# Results for crystals of space group Pmmm: density, formation energy and volume per atom

Using CP2K 2026.2 and LDA, we obtained the density, formation energy and volume per atom of 13 crystals of space group Pmmm, listed in the table that follows. The mean atomic mass listed alongside is simply derived from each formula.

| crystal | density (g/cm³) | formation energy (eV/atom) | mean atomic mass (u) | volume per atom (Å³) |
|---|---|---|---|---|
| AlIn3Sb4 | 6.92 | 0.10 | 107.31 | 25.752 |
| Pb3Sb | 10.91 | 0.03 | 185.84 | 28.285 |
| AlGaCu | 5.73 | -0.03 | 53.42 | 15.482 |
| Mg2Co3Ni3C2 | 6.88 | -0.09 | 42.55 | 10.263 |
| Cr3GaB4 | 6.71 | -0.41 | 33.62 | 8.326 |
| ZrAlB4 | 4.93 | -0.51 | 26.91 | 9.056 |
| ZnCdO2 | 7.40 | -1.05 | 52.45 | 11.775 |
| KAgBr2 | 4.73 | -1.25 | 76.69 | 26.932 |
| YScInN3 | 6.46 | -1.48 | 48.45 | 12.450 |
| Sc2AlInN4 | 5.62 | -1.50 | 35.97 | 10.630 |
| Mg2ZnCuO4 | 5.42 | -1.97 | 30.19 | 9.243 |
| SiGeSn6O16 | 6.81 | -1.97 | 44.54 | 10.859 |
| Si3GeO8 | 4.92 | -2.77 | 23.74 | 8.013 |

Of all the entries, Pb3Sb reaches the largest volume per atom (28.285 Å³), while Si3GeO8 has the smallest volume per atom (8.013 Å³). Broadly, where the mean atomic mass is higher, the volume per atom is larger too. Compare AlIn3Sb4 and KAgBr2. AlIn3Sb4 has the higher mean atomic mass, 107.31 u against 76.69 u, yet the volume per atom of AlIn3Sb4, at 25.752 Å³, is smaller than the 26.932 Å³ of KAgBr2. These results say nothing about whether every crystal here can be made. Some are known only from calculations.